Density, mean nearest-neighbour distance and band gap calculated for crystals of space group P-1

For 10 crystals of space group P-1, the density, mean nearest-neighbour distance and band gap were calculated with LDA using SIESTA and are given below.

<table>
<tr><th>crystal</th><th>density (g/cm³)</th><th>mean nearest-neighbour distance (Å)</th><th>band gap (eV)</th></tr>
<tr><td>TaNbW2Si8</td><td>8.78</td><td>2.62</td><td>0.00</td></tr>
<tr><td>Pb2SeS</td><td>8.16</td><td>2.97</td><td>0.17</td></tr>
<tr><td>ZrHf2PtS8</td><td>6.25</td><td>2.46</td><td>0.27</td></tr>
<tr><td>MoTe4Br</td><td>6.59</td><td>2.77</td><td>0.58</td></tr>
<tr><td>MnReS4</td><td>6.29</td><td>2.27</td><td>0.59</td></tr>
<tr><td>HfSiGePbO8</td><td>7.92</td><td>1.86</td><td>1.04</td></tr>
<tr><td>Sn5PbO8</td><td>6.80</td><td>2.10</td><td>1.17</td></tr>
<tr><td>Zr2HfTiO8</td><td>6.32</td><td>2.00</td><td>2.49</td></tr>
<tr><td>Zn3CdSe4O12</td><td>6.04</td><td>1.85</td><td>3.20</td></tr>
<tr><td>MgZnBr3Cl</td><td>4.25</td><td>2.55</td><td>3.61</td></tr>
</table>

Crystals with a higher density mostly have a smaller band gap. Sn5PbO8 and ZrHf2PtS8 run against this tendency. The density is 6.80 g/cm³ for Sn5PbO8 and 6.25 g/cm³ for ZrHf2PtS8, but the band gap of Sn5PbO8, 1.17 eV, is larger than that of ZrHf2PtS8, 0.27 eV. MgZnBr3Cl shows the largest band gap in the table, 3.61 eV, while TaNbW2Si8 shows the smallest, 0.00 eV.

Measured band gaps are usually larger than those calculated with LDA.